## Hydrogen interstitials in crystals that contain nitrogen: maximum shift of a host atom and defect formation energy

UPET calculations at the PET-OMAD-S level provide the maximum shift of a host atom and defect formation energy listed here for 18 hydrogen interstitials in crystals that contain nitrogen.

\begin{tabular}{lrrrr}
\hline
crystal & crystal structure & defect & max. shift of a host atom (Å) & defect formation energy (eV) \\
\hline
ScN & rock salt & H interstitial, cell of 33 atoms & 0.122 & 0.80 \\
ZrTiN2 & P4/mmm & H interstitial, cell of 33 atoms & 0.180 & 1.50 \\
Al4PN3 & P-43m & H interstitial, cell of 65 atoms & 1.024 & 0.27 \\
AlIn2N3 & Imm2 & H interstitial, cell of 31 atoms & 0.145 & 0.57 \\
Zr3CN2 & P-3m1 & H interstitial, cell of 25 atoms & 0.097 & 1.03 \\
Zr4HfC2N3 & R3m & H interstitial, cell of 31 atoms & 0.093 & 1.02 \\
WMoN2 & Pmm2 & H interstitial, cell of 33 atoms & 0.122 & 1.24 \\
ZrN & I4/mmm & H interstitial, +3\% biaxial strain in the (001) plane, cell of 33 atoms & 0.149 & 0.99 \\
TaN & NiAs type & H interstitial, cell of 37 atoms & 0.098 & 1.33 \\
NbN & NiAs type & H interstitial, cell of 37 atoms & 0.052 & 1.01 \\
HfN & rock salt & H interstitial, cell of 33 atoms & 0.125 & 1.40 \\
MoN & P6\_3/mmc & H interstitial, cell of 33 atoms & 0.074 & 1.62 \\
InN & I4/mmm & H interstitial, −0.75\% biaxial strain in the (001) plane, cell of 33 atoms & 0.266 & 0.48 \\
TiNb2CN2 & P-3m1 & H interstitial, cell of 25 atoms & 0.201 & 1.39 \\
YSc3InN5 & R3m & H interstitial, cell of 31 atoms & 0.152 & 0.68 \\
Al2GaN3 & C222 & H interstitial, cell of 25 atoms & 0.151 & 1.72 \\
B3AsN2 & Imm2 & H interstitial, cell of 31 atoms & 0.553 & 1.91 \\
Ga5AsP2N2 & R3m & H interstitial, cell of 41 atoms & 0.708 & -0.15 \\
\hline
\end{tabular}

Across the table, knowing the defect formation energy of a crystal says little about its maximum shift of a host atom. A mean maximum shift of a host atom of 0.440 Å is found for the 3 crystals that contain aluminium, against 0.199 Å for the others. With 1.024 Å, the H interstitial in Al4PN3 has the largest maximum shift of a host atom listed, while the H interstitial in NbN has the smallest at 0.052 Å. All defects are taken as neutral, with energies referred to atoms exchanged with the pure elements.